**Calculated bulk modulus, Young's modulus and lattice parameter a for crystals of space group R32**

This table collects calculated bulk modulus, Young's modulus and lattice parameter a for 6 crystals of space group R32, obtained with GFN1-xTB in tblite.

```
crystal  bulk modulus (GPa)  Young's modulus (GPa)  a (Å)
B6PN5                 124.2                 184.97   4.57
Ru11W                 219.8                 354.13   4.76
ScGa3O6               131.7                 100.87   5.05
NbRu11                210.1                 342.84   4.76
TaRu11                229.2                 371.14   4.73
B3PN2                  62.3                  96.94   4.42
```

The bulk modulus ranges from 62.3 GPa for B3PN2 to 229.2 GPa for TaRu11. As a tendency, the bulk modulus increases with the Young's modulus, so crystals with a higher Young's modulus mostly show a higher bulk modulus. B6PN5 and ScGa3O6 break the pattern. The Young's modulus is 184.97 GPa for B6PN5 and 100.87 GPa for ScGa3O6, yet the bulk modulus of B6PN5, 124.2 GPa, is lower than the 131.7 GPa of ScGa3O6. The 3 crystals that contain ruthenium have a mean bulk modulus of 219.7 GPa, while the others have one of 106.1 GPa.